**Calculated band gap on the k-point mesh and formation energy of crystals that contain chromium**

Calculations with PBE+U in VASP give the band gap on the k-point mesh and formation energy listed below for 12 crystals that contain chromium. Zero stands for any gap under 0.1 eV.

```
crystal	structure	gap on the k-point mesh (eV)	formation energy (eV/atom)
CrIn2O3	Pnma	0.0	-1.697
BaCr4Cu3O12	R-3	0.0	-1.830
CaCr3CoO8	R-3m	0.0	-2.119
Sr3CrGa2O8	P2_1	0.7	-2.656
Sr3CrInO6	R-3c	2.5	-2.745
Tm2CrPtO6	P2_1/c	0.3	-2.754
CaNb2Cr2O9	Aea2	1.4	-2.771
Sr2PrCr3O8	P4/mmm	0.0	-2.778
Rb2CrSi3O9	P1	1.2	-2.812
K3NaCr2F12	P-4m2	1.9	-2.930
CsCrF4	P-62m	3.0	-3.113
Na6TiCr2F18	P321	1.9	-3.123
```

- Among these crystals, the formation energy of CrIn2O3 is the highest, at -1.697 eV/atom. That of Na6TiCr2F18 is the lowest, at -3.123 eV/atom.
- In most cases, the crystals with a higher formation energy are those with a smaller band gap on the k-point mesh.
- The tendency does not hold for every pair. For Sr3CrInO6, the formation energy is higher than for Rb2CrSi3O9 (-2.745 eV/atom and -2.812 eV/atom), but the band gap on the k-point mesh is larger (2.5 eV and 1.2 eV).
- Although the formation energy of Sr3CrInO6 (-2.745 eV/atom) is close to that of Sr2PrCr3O8 (-2.778 eV/atom), their band gap on the k-point mesh differs clearly: 2.5 eV against 0.0 eV.